For 18 oxygen vacancies in crystals that contain oxygen we computed the outward shift of the neighbours, maximum shift of a host atom and defect formation energy with MACE-MPA-0 in MACE 0.3.16, and the results are collected in the table.

| crystal | crystal structure | defect | mean outward shift of neighbours (Å) | max. shift of a host atom (Å) | defect formation energy (eV) |
|---|---|---|---|---|---|
| Sr2CuO3 | Immm | O vacancy (next to 2 Cu), cell of 29 atoms | -0.1 | 0.177 | 2.491 |
| BaSnO3 | P4/mmm | O vacancy (site 1 of 2), −3% biaxial strain in the (001) plane, cell of 29 atoms | -0.1 | 0.333 | 3.616 |
| Zr2SiGeO8 | Cmm2 | O vacancy (site 4 of 4), cell of 23 atoms | 0.0 | 0.668 | 4.537 |
| Ru3PbO8 | Cmmm | O vacancy (next to 1 O, 1 Pb and 2 Ru), cell of 23 atoms | -0.3 | 0.733 | 1.943 |
| MgZn2O3 | R3 | O vacancy (site 1 of 4), cell of 23 atoms | -0.2 | 0.301 | 4.357 |
| Ba2IrO4 | I4/mmm | O vacancy (next to 1 Ir), cell of 34 atoms | 0.0 | 0.162 | 3.911 |
| TaNbAl2N4O2 | P1 | O vacancy (next to 1 Al and 1 Ta), cell of 29 atoms | -0.2 | 0.212 | 6.256 |
| SiGe2SnO8 | C2/m | O vacancy (next to 2 Ge and 1 Sn), cell of 35 atoms | -0.1 | 0.626 | 4.369 |
| Sr2TiSnO6 | C2/m | O vacancy (5-fold site), cell of 29 atoms | -0.1 | 0.375 | 4.243 |
| Al3GaO6 | Cm | O vacancy (site 6 of 6), cell of 29 atoms | 0.0 | 0.278 | 7.264 |
| Nb2CO | Imm2 | O vacancy, cell of 35 atoms | 0.0 | 0.055 | 4.667 |
| SiGeSn2O8 | P2/m | O vacancy (next to 1 Ge and 2 Sn), cell of 47 atoms | 0.0 | 0.222 | 3.931 |
| Na3SbO3 | I-43m | O vacancy, cell of 27 atoms | 0.0 | 0.278 | 4.271 |
| TiIr3O8 | P2/m | O vacancy (site 2 of 4), cell of 23 atoms | 0.0 | 0.220 | 3.375 |
| Si2GeSnO8 | C2 | O vacancy (site 2 of 4), cell of 23 atoms | 0.0 | 0.507 | 3.925 |
| ZrHfO4 | Pc | O vacancy (site 3 of 4), cell of 23 atoms | 0.0 | 0.124 | 6.219 |
| Sr2TiRuO6 | P4/mmm | O vacancy (next to 2 Ti), cell of 29 atoms | 0.1 | 0.356 | 3.687 |
| Ge4PbO9 | C2 | O vacancy (site 2 of 5), cell of 27 atoms | -0.1 | 0.309 | 3.606 |

Taken side by side, the maximum shift of a host atom and the defect formation energy of these crystals scatter without a clear pattern. In the defect formation energy column the two ends are the O vacancy in Al3GaO6 and the O vacancy in Ru3PbO8: the O vacancy in Al3GaO6 has the highest defect formation energy with 7.264 eV, and the O vacancy in Ru3PbO8 the lowest defect formation energy with 1.943 eV. These are neutral defects. Their energies are taken relative to the pure elements, with which atoms are exchanged.